### Mean nearest-neighbour distance and formation energy of crystals that contain lanthanum

The mean nearest-neighbour distance and formation energy given here for 15 crystals that contain lanthanum were obtained by calculation, with PET-OMat-S as the method and UPET as the code.

| crystal | structure | mean nearest-neighbour distance (Å) | formation energy (eV/atom) |
|---|---|---|---|
| LaS2 | P4/nmm | 2.924 | −1.79 |
| La3Pt2 | R-3 | 2.996 | −0.97 |
| AcLa3 | Cu3Au type | 3.802 | 0.01 |
| LaGaGe | P-6m2 | 2.782 | −0.73 |
| La2AlPd2 | Fdd2 | 2.820 | −0.81 |
| LaAlGe | I4_1md | 2.760 | −0.71 |
| La2Co3 | Cmce | 2.617 | −0.07 |
| LaScH6 | R-3m | 2.135 | −0.48 |
| LaInSb | I4_1md | 3.064 | −0.59 |
| LaH2 | fluorite | 2.448 | −0.66 |
| LaFe2P2 | I4/mmm | 2.391 | −1.01 |
| LaNi2Si | R-3m | 2.520 | −0.66 |
| La2Sc2InN5 | C2/m | 2.326 | −1.18 |
| LaGe2Sn2 | P-3m1 | 2.891 | −0.32 |
| LaCeRu2Sn2 | P-6m2 | 2.890 | −0.39 |

The highest formation energy in this set belongs to AcLa3 (0.01 eV/atom), and the lowest formation energy belongs to LaS2 (−1.79 eV/atom). The values for mean nearest-neighbour distance and formation energy appear unrelated in this table.